Calculated work function and density of states near the Fermi level of films with (100) faces that contain silicon

The table lists the work function and density of states near the Fermi level of 10 films with (100) faces that contain silicon, which we calculate with PBE in VASP. The crystal structures stem from an earlier relaxation with PBEsol.

```
crystal        crystal structure    film  work function (eV)  DOS within 0.2 eV of the Fermi level (states/eV per atom)
TiSi2(100)                  Fddd   3.6 Å               3.881                                                       0.65
HfTiSi2(100)              Pmn2_1   7.4 Å               3.760                                                       0.60
LaCu2Si2(100)             I4/mmm   8.2 Å               3.842                                                       0.50
NiSi2(100)                I4/mcm  11.0 Å               4.925                                                       0.31
CoPtSiGe(100)             Pmn2_1   3.5 Å               4.669                                                       0.62
ZrTiSi2(100)              Pmn2_1   5.5 Å               3.867                                                       0.55
Ti2SiGe(100)                C2/m   4.3 Å               3.642                                                       0.53
YRu2Si2(100)              I4/mmm   4.1 Å               4.344                                                       0.98
NiRuSi4(100)                C2/m  12.4 Å               4.968                                                       0.35
TiSi(100)                   Cmmm  14.5 Å               3.815                                                       0.64
```

In this table the work function and the density of states near the Fermi level show no clear relation. The density of states near the Fermi level is highest for YRu2Si2(100), at 0.98 states/eV per atom, and lowest for NiSi2(100), at 0.31 states/eV per atom.